## Bulk modulus and Poisson's ratio across a set of crystals that contain nickel

In the following table, 8 crystals that contain nickel are compared by their bulk modulus and Poisson's ratio. These values come from calculations with PET-OMat-S in UPET.

```
crystal             bulk modulus (GPa)  Poisson's ratio
Al3Ni3Ru2 (Pmm2)                184.17           0.3520
Fe2Co3NiO8 (R-3m)               169.97           0.2921
NiPd (Pmmn)                     178.40           0.3599
NiS (rock salt)                 119.33           0.3445
Co4NiCu5Pt2 (Pmm2)              172.67           0.3418
Ti2CoNiO6 (R3)                  171.75           0.3123
CoNiPt (P3m1)                   207.93           0.2978
Co3NiSi3Ge (Pm)                 172.33           0.3010
```

The highest bulk modulus is found for CoNiPt and the lowest for NiS, with values of 207.93 GPa and 119.33 GPa. The bulk modulus and the Poisson's ratio do not seem to be related in any clear way for these crystals.